For 15 films with (100) faces, the surface energy and ionisation energy given below were calculated with PBE in the unnamed code.

| crystal | crystal structure | film | surface energy (J/m²) | ionisation energy (eV) |
|---|---|---|---|---|
| Y2ScInN4(100) | I-4m2 | 4.8 Å | 0.796 | 3.437 |
| CuAsS(100) | Pnma | 5.7 Å | 0.331 | 4.467 |
| Lu2Si3N4O3(100) | P-42_1m | 7.6 Å | 2.371 | 4.481 |
| SnPb4S5(100) | I4/mmm | 8.5 Å | 0.219 | 4.507 |
| In2SbAs(100) | P-4m2 | 20.4 Å | 0.384 | 4.556 |
| Sn4PbTe4Se(100) | I4mm | 9.0 Å | 0.163 | 4.584 |
| La4S3N2(100) | Pnnm | 6.8 Å | 0.657 | 4.751 |
| BeCdSn2P4(100) | I-4 | 11.3 Å | 0.680 | 4.879 |
| Si2GeC(100) | Pmn2_1 | 12.4 Å | 1.239 | 4.980 |
| B2Te5(100) | I4/m | 12.0 Å | 0.175 | 5.055 |
| LaHS(100) | P4/nmm | 4.1 Å | 0.712 | 5.310 |
| GaCuS2(100) | Pmn2_1 | 7.5 Å | 0.281 | 5.341 |
| TiVO4(100) | Pmn2_1 | 4.4 Å | 1.188 | 5.419 |
| CaH2(100) | Pnma | 8.9 Å | 0.538 | 5.430 |
| SrClF(100) | P4/nmm | 4.2 Å | 0.216 | 7.748 |

SrClF(100) has the highest ionisation energy in the table, at 7.748 eV, and Y2ScInN4(100) the lowest, at 3.437 eV. No consistent trend links the surface energy to the ionisation energy here. Lu2Si3N4O3(100) and In2SbAs(100) have nearly the same ionisation energy, 4.481 eV and 4.556 eV, but clearly different values of surface energy, 2.371 J/m² and 0.384 J/m².